Calculations with MACE-MPA-0 in MACE give the transverse speed of sound and volume per atom of the 8 crystals of space group Pnma listed below.

```
crystal,transverse speed of sound (km/s),volume per atom (Å³)
ZnSiO3,4.837,8.6
V3C2,4.627,9.7
Co2PdB,2.694,10.6
Sc2O3,3.821,10.6
ZrGeO3,2.956,12.9
ZnTeO4,1.952,14.3
SrH2,2.582,15.2
CuBiTe2,1.343,30.6
```

Of all entries, CuBiTe2 shows the largest volume per atom and ZnSiO3 the smallest volume per atom. The volume per atom and the transverse speed of sound tend to move in opposite directions: a larger volume per atom usually comes with a lower transverse speed of sound. Compare ZrGeO3 with Co2PdB: a larger volume per atom for ZrGeO3 (12.9 Å³ against 10.6 Å³) comes with a higher transverse speed of sound (2.956 km/s against 2.694 km/s).